# A comparison of Debye temperature, density, Young's modulus and elastic constant C13 for crystals that contain palladium

In the following table I have gathered the Debye temperature, density, Young's modulus and elastic constant C13 of 8 crystals that contain palladium, which were obtained from PBEsol calculations carried out in CP2K 2026.2.

| crystal | structure | elastic Debye temperature (K) | density (g/cm³) | Young's modulus (GPa) | C13 (GPa) |
|---|---|---|---|---|---|
| PdSnBr6 | R-3 | 159 | 5.12 | 28.71 | 21 |
| Pd3Se2 | R32 | 254 | 8.49 | 93.37 | 65 |
| Sc2Pd2Pb | P4/mbm | 254 | 8.78 | 97.47 | 79 |
| PdSe | P4_2/mmc | 161 | 7.01 | 35.74 | 92 |
| PdS | P4_2/mmc | 233 | 6.16 | 58.45 | 110 |
| CuPd2Sn | P4/mmm | 296 | 10.54 | 138.85 | 133 |
| AuPd2Sn | P4/mmm | 224 | 12.99 | 105.60 | 145 |
| PdPt | P4/mmm | 290 | 16.89 | 207.59 | 217 |

The two ends of the range of elastic constant C13 are PdPt, with the highest elastic constant C13 of 217 GPa, and PdSnBr6, with the lowest elastic constant C13 of 21 GPa. In most cases, the crystals with a higher elastic constant C13 are also the ones whose Young's modulus is higher, so the two properties tend to rise together. PdSe does not follow this trend, however: its elastic constant C13 is higher than that of Pd3Se2 (92 GPa against 65 GPa), yet its Young's modulus, 35.74 GPa, is lower than the 93.37 GPa of Pd3Se2.